# Table of density, volume per atom and minimum direct gap for crystals of three elements

I used Quantum ESPRESSO with PBEsol to calculate the density, volume per atom and minimum direct gap of 13 crystals of three elements. The table collects the results.

| crystal | density (g/cm³) | volume per atom (Å³) | minimum direct gap (eV) |
|---|---|---|---|
| Ga4As3P (P-4m2) | 5.04 | 22.0 | 0.718 |
| Zn2Al2O5 (P6_3/mmc) | 4.78 | 10.2 | 2.070 |
| NbBiO4 (P-4m2) | 8.26 | 12.3 | 0.868 |
| Cd4TeSe3 (Cm) | 5.70 | 29.7 | 0.260 |
| Al2GeO5 (Pnma) | 3.89 | 11.0 | 3.793 |
| K2MgI4 (I4/mmm) | 3.56 | 40.6 | 2.912 |
| Hg2P3Cl (C2/c) | 6.79 | 21.6 | 1.596 |
| TaSbO5 (Amm2) | 6.57 | 13.8 | 1.934 |
| Na3In2F5 (I4/mmm) | 4.31 | 15.2 | 1.884 |
| Al2GaN3 (I4/mmm) | 5.29 | 8.7 | 3.481 |
| CsClO3 (R3m) | 3.71 | 19.4 | 5.187 |
| Na3LiO2 (Pn-3m) | 2.31 | 12.9 | 2.385 |
| CdPbS2 (Cm) | 7.07 | 22.5 | 1.369 |

The density ranges from 2.31 g/cm³ for Na3LiO2 to 8.26 g/cm³ for NbBiO4. Crystals with a larger minimum direct gap mostly have a lower density. The tendency does not hold for Al2GeO5 and Na3LiO2. The minimum direct gap of Al2GeO5 is larger (3.793 eV against 2.385 eV), but its density (3.89 g/cm³) is higher than that of Na3LiO2 (2.31 g/cm³).